Volume per atom and elastic constant C13 across a set of crystals of space group P3m1 that contain arsenic

The table below lists the volume per atom and elastic constant C13 of 15 crystals of space group P3m1 that contain arsenic. All values were calculated with MACE-MPA-0 in MACE 0.3.16.

| crystal | volume per atom (Å³) | C13 (GPa) |
|---|---|---|
| Ga6Sb5As | 28.839 | 25 |
| Li3Ag3AsP | 17.212 | 26 |
| Ga2InSbAs2 | 27.875 | 28 |
| Ga3SbAs4 | 26.055 | 33 |
| AlBiAsP | 26.932 | 36 |
| GaIn2AsP2 | 25.733 | 38 |
| Ga2InAsP2 | 23.775 | 38 |
| In6AsP5 | 27.166 | 41 |
| Ga3AsP2 | 21.761 | 43 |
| YAlAsN | 20.689 | 52 |
| Sc4AlGaAs6 | 27.318 | 52 |
| Al3As2P | 22.423 | 54 |
| AlB2AsP2 | 15.155 | 60 |
| Al3In3As2N4 | 17.204 | 72 |
| HfTa3As2C2 | 14.592 | 178 |

Among these crystals, the volume per atom is largest for Ga6Sb5As, where it reaches 28.839 Å³. It is smallest for HfTa3As2C2, at 14.592 Å³. In this table, a larger volume per atom mostly comes with a lower elastic constant C13. We should read this as a tendency, since not every pair of crystals follows it. We can see an exception when we compare Sc4AlGaAs6 with Li3Ag3AsP. Sc4AlGaAs6 has the larger volume per atom (27.318 Å³ against 17.212 Å³), and yet its elastic constant C13 of 52 GPa is higher than the 26 GPa of Li3Ag3AsP. The 3 crystals that contain antimony have a mean volume per atom of 27.590 Å³, while the rest have a mean of 21.663 Å³.